Calculations with PET-OMat-S in UPET give the bulk modulus and elastic constant C33 of 12 crystals of three elements. The table collects the results.

\begin{tabular}{lrr}
\hline
crystal & bulk modulus (GPa) & C33 (GPa) \\
\hline
NaNbSe2 (P6\_3/mmc) & 65.6 & 112.3 \\
ZrCu2Si2 (I4/mmm) & 142.0 & 233.6 \\
CoPdSi4 (P4/mmm) & 132.5 & 171.3 \\
CuPdSn (I4/mmm) & 103.5 & 132.1 \\
LiErTa (P6\_3/mmc) & 66.1 & 156.7 \\
Al2Ni7Ge2 (P-6m2) & 158.1 & 280.3 \\
Zn4Ni5Si (P4/mmm) & 149.4 & 170.0 \\
Ga3In4Sb7 (R3m) & 37.7 & 75.8 \\
Ti6Sn2B (P-62m) & 115.3 & 168.2 \\
MgMnO2 (P3m1) & 106.8 & 143.0 \\
RbBiTe2 (R-3m) & 24.2 & 38.8 \\
TiWN (P3m1) & 237.4 & 406.1 \\
\hline
\end{tabular}

The elastic constant C33 and the bulk modulus tend to rise together. Where the elastic constant C33 is higher, the bulk modulus is mostly higher too. Compare ZrCu2Si2 and Zn4Ni5Si. The elastic constant C33 of ZrCu2Si2 is higher, at 233.6 GPa against 170.0 GPa. Yet its bulk modulus is lower: 142.0 GPa against 149.4 GPa. Among these crystals, the elastic constant C33 of TiWN is highest, namely 406.1 GPa. That of RbBiTe2 is lowest, namely 38.8 GPa.